This table holds formation energy and maximum atomic spin moment of 15 crystals of space group Pmn2_1. None of it is measured. I calculated everything with PBE in GPAW. The mean atomic mass follows from the formula alone.

| crystal | formation energy (eV/atom) | mean atomic mass (u) | max. spin moment of an atom (μB) |
|---|---|---|---|
| TiTaO4 | -2.8182 | 48.8 | 0.371 |
| Co2SiGe | -0.3439 | 54.6 | 0.373 |
| FeAuSi2 | -0.0765 | 77.2 | 1.077 |
| CrFeBP | -0.1990 | 37.4 | 1.131 |
| Ni3O2F4 | -1.2636 | 31.6 | 1.231 |
| TiFeB2 | -0.6112 | 31.3 | 1.412 |
| FeCoN | 0.0820 | 42.9 | 1.610 |
| MnFeB2 | -0.4324 | 33.1 | 1.766 |
| FeMoAs2 | -0.1795 | 75.4 | 1.912 |
| MnFeNi2P2 | -0.5039 | 48.4 | 2.053 |
| CrCo2ReP2 | -0.4584 | 69.7 | 2.110 |
| Mn2GaSi | -0.0500 | 51.9 | 2.252 |
| Mn2Ir2SiSn | -0.1916 | 106.9 | 3.461 |
| Mn3O2F4 | -2.0397 | 30.3 | 4.112 |
| MnCdTe2 | -0.2532 | 105.6 | 4.193 |

MnCdTe2 has the largest maximum atomic spin moment in the table, 4.193 μB. TiTaO4 has the smallest, 0.371 μB. There is no obvious link between the maximum atomic spin moment and the mean atomic mass in these data. The 6 crystals that contain manganese have a mean maximum atomic spin moment of 2.973 μB. The others average 1.247 μB.

These results say nothing about whether each crystal can actually be made, and some have never left paper.